Computed ionisation energy, minimum direct gap and electron affinity of films that contain gallium

This entry records ionisation energy, minimum direct gap and electron affinity of 10 films that contain gallium. The values were calculated with PBE, using VASP 6.6.1. These calculations used structures relaxed previously with PBEsol.

```
crystal              crystal structure                     film  ionisation energy (eV)  minimum direct gap (eV)  electron affinity (eV)
Li2AlGaO4(010)                    C2/m                    7.1 Å                   5.783                      2.7                     3.1
GaAl3N4(010)                        Cm                    7.8 Å                   5.675                      2.5                     3.2
Sc2Al5Ga3N10(11-20)                  –   8 Å, Sc at the surface                   4.332                      2.3                     2.1
Al2GaInO6(10-10)                 P-3m1                    5.5 Å                   6.269                      1.7                     4.5
GaInP2(110)                      I-42d                    8.0 Å                   5.283                      1.6                     4.0
GaInS3(11-20)                      R3c                   12.7 Å                   6.601                      1.5                     5.1
Ga2Se3(010)                         Cc                   11.7 Å                   5.362                      1.4                     4.0
GaInO3(10-11)                      R-3                    8.6 Å                   6.397                      1.2                     5.2
Al2GaInN4(100)                     I-4                    6.8 Å                   4.719                      0.5                     4.5
GaIn3N4(10-10)                       –  12 Å, Ga at the surface                   5.385                      0.4                     5.0
```

At the top of the range in minimum direct gap stood Li2AlGaO4(010) with 2.7 eV, and at the bottom GaIn3N4(10-10) with 0.4 eV. On the whole, a larger electron affinity went with a smaller minimum direct gap in this table. GaInS3(11-20) and Al2GaInN4(100) did not fit the tendency. GaInS3(11-20) had the larger electron affinity, 5.1 eV against 4.5 eV, and still the larger minimum direct gap, 1.5 eV against 0.5 eV. The tendency also failed for Al2GaInO6(10-10) compared with Ga2Se3(010): the electron affinity was 4.5 eV for Al2GaInO6(10-10) and 4.0 eV for Ga2Se3(010), so Al2GaInO6(10-10) had the larger electron affinity, but the minimum direct gap of Al2GaInO6(10-10) (1.7 eV) was larger than that of Ga2Se3(010) (1.4 eV). The electron affinity was almost equal for GaInS3(11-20) and GaIn3N4(10-10), at 5.1 eV and 5.0 eV, while the minimum direct gap differed clearly, at 1.5 eV and 0.4 eV. Of the crystals listed, 6 contain indium. Their mean minimum direct gap was 1.1 eV, that of the others 2.2 eV.